We consider 11 crystals of space group Cmm2. Their density, formation energy and mean nearest-neighbour distance, given in the table, are results of PBE calculations carried out in Quantum ESPRESSO. It should be kept in mind that the mean atomic mass follows from the formula alone and is not a computed result.

| crystal | density (g/cm³) | formation energy (eV/atom) | mean nearest-neighbour distance (Å) | mean atomic mass (u) |
|---|---|---|---|---|
| Al3GaAs2N2 | 4.2 | -0.44 | 2.1085 | 41 |
| HfTiV2O8 | 5.8 | -2.76 | 1.8947 | 38 |
| HfTiV2Se8 | 5.8 | -0.79 | 2.4836 | 80 |
| HfTiNb2O8 | 6.3 | -2.86 | 2.0314 | 45 |
| SrCaZn5Ni5 | 6.5 | -0.24 | 2.5767 | 62 |
| Nb2WMoO8 | 7.1 | -2.19 | 2.0069 | 49 |
| HfTiTaNbO8 | 7.2 | -2.90 | 2.0288 | 52 |
| HfTiTa2O8 | 8.2 | -2.93 | 2.0202 | 60 |
| MnCo7 | 8.8 | 0.06 | 2.4672 | 58 |
| Co7Cu | 9.0 | 0.07 | 2.4743 | 60 |
| ReMo | 15.2 | 0.12 | 2.7088 | 141 |

On the whole, crystals with a higher formation energy also have a larger mean nearest-neighbour distance. One exception is HfTiV2O8. Its formation energy of -2.76 eV/atom exceeds the -2.90 eV/atom of HfTiTaNbO8, while its mean nearest-neighbour distance, at 1.8947 Å, is smaller than that of HfTiTaNbO8, at 2.0288 Å. Consider, too, Nb2WMoO8 and HfTiNb2O8. Here Nb2WMoO8 has the higher formation energy, -2.19 eV/atom against -2.86 eV/atom, while its mean nearest-neighbour distance of 2.0069 Å is smaller than that of HfTiNb2O8 (2.0314 Å). The highest formation energy in the table belongs to ReMo (0.12 eV/atom), the lowest to HfTiTa2O8 (-2.93 eV/atom). For the 5 crystals that contain oxygen, the mean formation energy amounts to -2.73 eV/atom, compared with -0.20 eV/atom for the remainder of the table. The formation energy decreases steadily along HfTiV2O8 -2.76 eV/atom, HfTiNb2O8 -2.86 eV/atom, HfTiTa2O8 -2.93 eV/atom, where one element is replaced by the next one down its group.